### A table of band gap, formation energy, effective electron mass and density for crystals of four elements

The table below lists the band gap, formation energy, effective electron mass and density of 9 crystals of four elements, all calculated with LDA in CP2K 2026.2. Calculations like these do not tell us whether all of these crystals can actually be made, and some of them exist only on paper.

| crystal | structure | band gap (eV) | formation energy (eV/atom) | electron mass (mₑ) | density (g/cm³) |
|---|---|---|---|---|---|
| TiSnPb2O6 | I4mm | 2.33 | -2.0577 | 0.30 | 8.953 |
| RbLaSn2O6 | I-42m | 1.52 | -2.2802 | 0.32 | 7.085 |
| YAl2InN4 | C2/m | 1.84 | -1.2148 | 0.49 | 6.142 |
| Al3GaIn2N6 | P31m | 1.65 | -1.0153 | 0.20 | 5.369 |
| AlInBN3 | P3m1 | 1.17 | -0.6843 | 0.30 | 5.246 |
| ScAlCu2O4 | P-3m1 | 1.91 | -2.4208 | 0.61 | 4.989 |
| GaAg2BS4 | I-4 | 1.52 | -0.5136 | 0.19 | 4.937 |
| Sc2AlGaAs4 | Amm2 | 0.40 | -0.5532 | 0.38 | 4.089 |
| KYMgN2 | P-4m2 | 1.13 | -0.8758 | 0.32 | 2.913 |

Crystals with a larger band gap mostly also have a higher density. ScAlCu2O4 and RbLaSn2O6 depart from this pattern. The band gap is larger for ScAlCu2O4 (1.91 eV) than for RbLaSn2O6 (1.52 eV), yet the density of ScAlCu2O4, at 4.989 g/cm³, is lower than the 7.085 g/cm³ found for RbLaSn2O6.